Below we give the bulk modulus and band gap for 7 crystals that contain zinc, as calculated with r2SCAN in the unnamed plane-wave code.

```
crystal     structure  bulk modulus (GPa)  band gap (eV)
ZnSnSb2         I-42d                  48           0.17
ZnCdO2           P3m1                 118           0.43
Ca2ZnN2        I4/mmm                  87           1.01
ZnO          P4_2/mnm                 133           1.21
ZnSnP2          I-42d                  73           1.24
InGaZnO4          R3m                 181           1.77
ZnTe      zinc blende                  50           1.78
```

No systematic connection between band gap and bulk modulus appears in these data. The highest bulk modulus belongs to InGaZnO4 (181 GPa) and the lowest bulk modulus to ZnSnSb2 (48 GPa).